# Sheets that contain gallium: band gap and energy above the bulk

Listed here are 9 sheets that contain gallium with their band gap and energy above the bulk, calculated at the LDA level using SIESTA 5.4.2.

\begin{tabular}{lrrr}
\hline
crystal & form & band gap (eV) & energy above the bulk (J/m²) \\
\hline
GaSe & 3 layers & 1.3 & 0.169 \\
GaCCl & 2 layers & 0.0 & 0.172 \\
Ga2In2SeS3 & single layer & 2.1 & 0.190 \\
GaTe & single layer & 1.6 & 0.192 \\
GaGeTe & single layer & 1.0 & 0.208 \\
Ga2SeS & single layer & 2.4 & 0.214 \\
GaCuI4 & 3 layers & 0.0 & 0.221 \\
GaIn3S4 & 2 layers & 1.5 & 0.243 \\
Ga3P3H2 & single layer & 1.4 & 0.287 \\
\hline
\end{tabular}

No clear trend links the energies above the bulk in the table to the band gaps. A similar energy above the bulk need not mean a similar band gap. GaSe and GaCCl have energies above the bulk of 0.169 J/m² and 0.172 J/m², but band gaps of 1.3 eV and 0.0 eV.